### Calculated density of states near the Fermi level, surface energy and mean nearest-neighbour distance of films with (001) faces that contain oxygen

Using r2SCAN in the unnamed code, I worked out the density of states near the Fermi level, surface energy and mean nearest-neighbour distance for 10 films with (001) faces that contain oxygen, and these calculated values make up the table below.

```
crystal       crystal structure    film  DOS within 0.2 eV of the Fermi level (states/eV per atom)  surface energy (J/m²)  mean nearest-neighbour distance (Å)
Ba2IrO4(001)             I4/mmm  13.1 Å                                                      0.499                   0.48                                2.223
Sr2VO4(001)              I4/mmm  12.6 Å                                                      0.325                   0.73                                2.112
Sr2CrO4(001)             I4/mmm  12.5 Å                                                      0.427                   0.70                                2.100
Nb4O5(001)             P4_2/nmc   4.8 Å                                                      0.516                   2.20                                2.014
AuO(001)                   C2/c  10.2 Å                                                      0.700                   1.18                                1.984
HfNbO4(001)              I4_1/a   7.8 Å                                                      0.809                   1.22                                1.959
CsSeO4(001)            I4_1/amd   3.6 Å                                                      1.563                   0.14                                1.938
IrO2(001)                  Pa-3   4.9 Å                                                      0.774                   2.01                                1.909
RuO2(001)                rutile  10.8 Å                                                      0.417                   2.00                                1.898
Ti2AlO5(001)               Cmcm   9.7 Å                                                      0.471                   1.60                                1.844
```

The density of states near the Fermi level and the mean nearest-neighbour distance do not appear to be related in any obvious way here. The density of states near the Fermi level ranges from 0.325 states/eV per atom for Sr2VO4(001) up to 1.563 states/eV per atom for CsSeO4(001).